## Net spin moment per atom and density of states near the Fermi level for a set of films with (100) faces

What follows is a table of 11 films with (100) faces with their net spin moment per atom and density of states near the Fermi level, each value calculated with r2SCAN+rVV10 in the unnamed plane-wave code. The geometries come from an earlier relaxation with PBEsol, not from these calculations.

| crystal | crystal structure | film | net moment per atom (μB) | DOS within 0.2 eV of the Fermi level (states/eV per atom) |
|---|---|---|---|---|
| MgMnGe(100) | P4/nmm | 9.6 Å | 1.1 | 0.5 |
| LaMnAs(100) | P4/nmm | 10.0 Å | 0.8 | 0.7 |
| FeMoSi2(100) | P2_1 | 9.3 Å | 0.5 | 0.6 |
| TiNbO4(100) | I-4m2 | 5.9 Å | 0.0 | 0.2 |
| Co4Pd2Pt(100) | – | 10 Å, Pt at the surface | 1.3 | 0.8 |
| Co4Pd3(100) | – | 10 Å, Pd at the surface | 1.3 | 0.8 |
| CaCo2P2(100) | I4/mmm | 7.6 Å | 0.0 | 0.5 |
| ThFe2SiC(100) | Cmcm | 7.7 Å | 0.4 | 0.6 |
| CoNiRu(100) | P2_1/m | 8.7 Å | 1.2 | 1.1 |
| LaFeSi(100) | P4/nmm | 4.0 Å | 0.3 | 0.5 |
| VO2(100) | P4_2/mnm | 11.3 Å | 0.3 | 0.3 |

The density of states near the Fermi level and the net spin moment per atom broadly go together here, so that a higher density of states near the Fermi level usually comes with a larger net spin moment per atom. ThFe2SiC(100) and MgMnGe(100) go against the trend. With a density of states near the Fermi level of 0.6 states/eV per atom, ThFe2SiC(100) lies above MgMnGe(100) at 0.5 states/eV per atom, while its net spin moment per atom is smaller, at 0.4 μB against 1.1 μB. Among the crystals that contain cobalt, of which there are 4, the mean net spin moment per atom comes to 0.9 μB. The other crystals have a mean of 0.5 μB.